# Electron affinity, band gap, mean nearest-neighbour distance and ionisation energy for films with (001) faces

Calculated values (PBE, CP2K 2026.2) of the electron affinity, band gap, mean nearest-neighbour distance and ionisation energy are tabulated for 8 films with (001) faces.

<table>
<tr><th>crystal</th><th>crystal structure</th><th>film</th><th>electron affinity (eV)</th><th>band gap (eV)</th><th>mean nearest-neighbour distance (Å)</th><th>ionisation energy (eV)</th></tr>
<tr><td>GeSnO4(001)</td><td>P2/c</td><td>7.6 Å</td><td>6.52</td><td>0.77</td><td>1.8984</td><td>7.29</td></tr>
<tr><td>GeO2(001)</td><td>rutile</td><td>4.3 Å</td><td>6.42</td><td>0.52</td><td>1.7994</td><td>6.95</td></tr>
<tr><td>ScTaO4(001)</td><td>P2/c</td><td>5.2 Å</td><td>3.84</td><td>3.07</td><td>1.8929</td><td>6.92</td></tr>
<tr><td>Ti3Se2O4(001)</td><td>–</td><td>7 Å, Se at the surface</td><td>5.41</td><td>0.57</td><td>2.0463</td><td>5.98</td></tr>
<tr><td>ZrHfO4(001)</td><td>–</td><td>7 Å, O at the surface</td><td>2.25</td><td>3.64</td><td>2.0124</td><td>5.89</td></tr>
<tr><td>HfO2(001)</td><td>rutile</td><td>8.0 Å</td><td>1.84</td><td>3.31</td><td>1.9895</td><td>5.15</td></tr>
<tr><td>AlN(001)</td><td>rock salt</td><td>6.1 Å</td><td>1.42</td><td>3.43</td><td>2.0186</td><td>4.85</td></tr>
<tr><td>Mg2CdO3(001)</td><td>–</td><td>7 Å, Mg at the surface</td><td>3.53</td><td>1.12</td><td>2.2408</td><td>4.66</td></tr>
</table>

ZrHfO4(001) has the largest band gap (3.64 eV) and GeO2(001) the smallest band gap (0.52 eV). Where the electron affinity is larger, the band gap is mostly smaller. An exception is GeSnO4(001): its electron affinity is larger than that of GeO2(001) (6.52 eV against 6.42 eV), yet its band gap is larger (0.77 eV against 0.52 eV).